Calculations with PBE+U in VASP 6.6.1 gave maximum atomic spin moment and volume per atom for 10 crystals that contain silver, as tabulated below. The mean atomic mass needs no calculation. It is fixed by the formula.

<table>
<tr><th>crystal</th><th>structure</th><th>max. spin moment of an atom (μB)</th><th>mean atomic mass (u)</th><th>volume per atom (Å³)</th></tr>
<tr><td>Mg2VAg3O6</td><td>Fddd</td><td>0.0</td><td>43.26</td><td>11.67</td></tr>
<tr><td>Ti4V2Ag3O13</td><td>C2/m</td><td>1.5</td><td>37.50</td><td>12.04</td></tr>
<tr><td>NiAg3F6</td><td>Fm-3m</td><td>1.7</td><td>49.63</td><td>14.50</td></tr>
<tr><td>NiAgAsO4</td><td>Cmcm</td><td>1.8</td><td>43.64</td><td>12.31</td></tr>
<tr><td>CrCoAgO4</td><td>Imma</td><td>2.7</td><td>40.40</td><td>11.77</td></tr>
<tr><td>CrAg2O3</td><td>Pnna</td><td>2.9</td><td>52.62</td><td>12.63</td></tr>
<tr><td>Ti4Mn2Ag3O13</td><td>C2/m</td><td>3.6</td><td>37.86</td><td>11.94</td></tr>
<tr><td>MnNiAg2F7</td><td>Imma</td><td>3.9</td><td>42.03</td><td>13.83</td></tr>
<tr><td>FeAg5O4</td><td>Aea2</td><td>4.2</td><td>65.92</td><td>15.39</td></tr>
<tr><td>BaMn2AgF7</td><td>Imma</td><td>4.7</td><td>44.37</td><td>16.17</td></tr>
</table>

Values of volume per atom range from 11.67 Å³ for Mg2VAg3O6 to 16.17 Å³ for BaMn2AgF7. In most pairs of crystals, the one with the larger volume per atom also has the larger maximum atomic spin moment.

NiAg3F6 and Ti4Mn2Ag3O13 do not fit this pattern. Volume per atom is larger for NiAg3F6 (14.50 Å³ against 11.94 Å³), while its maximum atomic spin moment is smaller (1.7 μB against 3.6 μB). The same deviation appears for Ti4V2Ag3O13 and CrCoAgO4. With 12.04 Å³ against 11.77 Å³, the volume per atom of Ti4V2Ag3O13 is larger. Its maximum atomic spin moment, 1.5 μB, is nevertheless smaller than that of CrCoAgO4, 2.7 μB. A similar volume per atom does not mean a similar maximum atomic spin moment: Ti4V2Ag3O13 and Ti4Mn2Ag3O13 have 12.04 Å³ and 11.94 Å³, but 1.5 μB and 3.6 μB.